The 13 crystals of space group P3m1 in the table come with their density and volume per atom. These are LDA results from CP2K 2026.2. The mean atomic mass follows directly from each formula.

| crystal | density (g/cm³) | mean atomic mass (u) | volume per atom (Å³) |
|---|---|---|---|
| ScGaS3 | 3.478 | 42.17 | 20.1 |
| Zn6SeS5 | 4.549 | 52.63 | 19.2 |
| Al3InN4 | 4.594 | 31.47 | 11.4 |
| GeC5 | 4.964 | 22.11 | 7.4 |
| Ga7InTe3Se5 | 5.422 | 86.28 | 26.4 |
| TiMoSe2S2 | 5.429 | 60.98 | 18.7 |
| ScInTe3 | 5.489 | 108.52 | 32.8 |
| ZrSnSe3S | 5.601 | 79.82 | 23.7 |
| In3SbAs2 | 5.754 | 102.68 | 29.6 |
| Cd3HgTe2S2 | 6.157 | 107.14 | 28.9 |
| Ga2BSbN2 | 6.158 | 50.01 | 13.5 |
| GaIn5N6 | 6.899 | 60.66 | 14.6 |
| Mo2TeSe3 | 7.381 | 92.74 | 20.9 |

- In this table, mean atomic mass and volume per atom tend to rise together.
- An example against the trend: GaIn5N6 has a mean atomic mass of 60.66 u, ScGaS3 one of 42.17 u. The volume per atom of GaIn5N6 is 14.6 Å³, which is smaller than 20.1 Å³ for ScGaS3.
- Averaged over the 4 crystals that contain tellurium, the volume per atom is 27.2 Å³. For the rest it is 17.6 Å³.

With LDA, calculated volumes are usually slightly below measured ones. The densities are correspondingly slightly high. Calculations of this kind do not show whether all of these crystals can be made. Some of them exist only on paper.